**Calculated transverse speed of sound and minimum direct gap of crystals that contain zinc**

These are my PBEsol results from Quantum ESPRESSO for 11 crystals that contain zinc, listing the transverse speed of sound and minimum direct gap of each.

```
crystal,structure,transverse speed of sound (km/s),minimum direct gap (eV)
Zn2CdSe3,P3m1,2.023,0.710
Zn4TeSe3,P-43m,2.227,0.988
Mg3ZnSe4,C2/m,2.978,1.087
MgZnSe2,P-4m2,2.160,1.750
Mg2ZnCdO4,R-3m,3.579,1.778
ZnBeTe2,P3m1,2.342,1.824
ZnS,wurtzite,2.833,2.154
ZnBeS2,I-42d,3.704,2.974
ZnAl4CdO8,F-43m,4.054,3.186
Mg3ZnO4,R-3m,4.792,3.325
CaZnC2O6,R-3,3.379,4.989
```

Of all the entries, Mg3ZnO4 comes out with the highest transverse speed of sound (4.792 km/s), while the lowest transverse speed of sound belongs to Zn2CdSe3 (2.023 km/s). I see a tendency for a higher transverse speed of sound to come with a larger minimum direct gap, with a few entries that don't follow it.

It doesn't hold for every pair. For Mg3ZnSe4 I get a transverse speed of sound of 2.978 km/s and a minimum direct gap of 1.087 eV, for ZnBeTe2 a transverse speed of sound of 2.342 km/s and a minimum direct gap of 1.824 eV, so Mg3ZnSe4 has the higher transverse speed of sound but its minimum direct gap is smaller. I also see this with Mg2ZnCdO4 compared to ZnS. The transverse speed of sound of Mg2ZnCdO4 is higher, 3.579 km/s against 2.833 km/s, while its minimum direct gap is smaller, 1.778 eV against 2.154 eV. These results don't settle whether each crystal can be made, and some of them are purely hypothetical.